## Crystals that contain bromine: effective hole mass, band gap and mean nearest-neighbour distance

For 15 crystals that contain bromine we computed the effective hole mass, band gap and mean nearest-neighbour distance with PBEsol in VASP 6.6.1, and the results are collected in the table. Bear in mind that these calculations say nothing about whether every crystal here can be made, and some are known only on paper.

```
crystal                    hole mass (mₑ)  band gap (eV)  mean nearest-neighbour distance (Å)
Rb3I2Br (P4/mmm)                    0.899           3.32                                 3.68
Cs2Pb2I3Br3 (Pmm2)                  0.142           1.36                                 3.18
KPbBr3 (cubic perovskite)           0.132           1.43                                 3.17
CsLiPb2Br6 (P4/mmm)                 0.152           1.50                                 3.15
In2IBr (C2/m)                       0.234           0.81                                 3.10
PbBr2 (rutile)                      0.989           2.38                                 3.00
LaYBr6 (P-6)                        0.822           3.13                                 2.98
Ba2BrClF2 (P2_1/m)                  1.701           4.81                                 2.83
K2SI3Br3 (R3m)                      0.777           0.52                                 2.82
MgInBr3 (Pnma)                      0.807           1.67                                 2.74
Cs3Mg3BrCl8 (Cm)                    1.469           4.63                                 2.72
Cs2AgAuBr5Cl (Fmm2)                 0.252           0.42                                 2.71
Mg4AsBr5 (P-62m)                    1.545           1.72                                 2.60
Cu3AgBr4 (P-43m)                    0.366           0.38                                 2.46
Au4BrN (P-43m)                      0.350           1.01                                 2.06
```

- In the band gap column the two ends are Ba2BrClF2 and Cu3AgBr4: Ba2BrClF2 has the largest band gap with 4.81 eV, and Cu3AgBr4 the smallest band gap with 0.38 eV.
- There is a tendency in the table: a larger effective hole mass mostly comes with a larger band gap.
- The tendency does not hold for Cu3AgBr4 and KPbBr3. The effective hole mass of Cu3AgBr4 is larger, 0.366 mₑ compared with 0.132 mₑ, but its band gap, 0.38 eV, is smaller than that of KPbBr3, 1.43 eV.
- The mean band gap is 3.29 eV among the 3 crystals that contain chlorine and 1.60 eV among the rest.